# Maximum zone-centre phonon frequency without LO shift and band gap for a set of crystals of space group P2/c

This section collects maximum zone-centre phonon frequency without LO shift and band gap for 8 crystals of space group P2/c. The values are results of PBE calculations carried out with VASP.

| crystal | max. phonon at Γ, no LO shift (cm⁻¹) | band gap (eV) |
|---|---|---|
| KSbSe2 | 212.9 | 1.129 |
| HfTiSi4 | 396.6 | 0.000 |
| MgZnPbN2 | 498.0 | 0.000 |
| CaMgZnN2 | 547.5 | 1.274 |
| TiWO4 | 722.8 | 0.000 |
| GdTaO4 | 787.9 | 3.340 |
| YTaO4 | 788.0 | 4.035 |
| LuTaO4 | 798.6 | 4.336 |

Of all entries, KSbSe2 shows the lowest maximum zone-centre phonon frequency without LO shift, 212.9 cm⁻¹, and LuTaO4 the highest, 798.6 cm⁻¹. There is a general tendency for the maximum zone-centre phonon frequency without LO shift to be higher in crystals whose band gap is larger. An exception is found in KSbSe2 and MgZnPbN2. The band gap is 1.129 eV for KSbSe2 and 0.000 eV for MgZnPbN2, so KSbSe2 has the larger band gap, while its maximum zone-centre phonon frequency without LO shift, 212.9 cm⁻¹, is lower than that of MgZnPbN2, 498.0 cm⁻¹. The 4 crystals that contain oxygen have a mean maximum zone-centre phonon frequency without LO shift of 774.3 cm⁻¹, the others one of 413.8 cm⁻¹.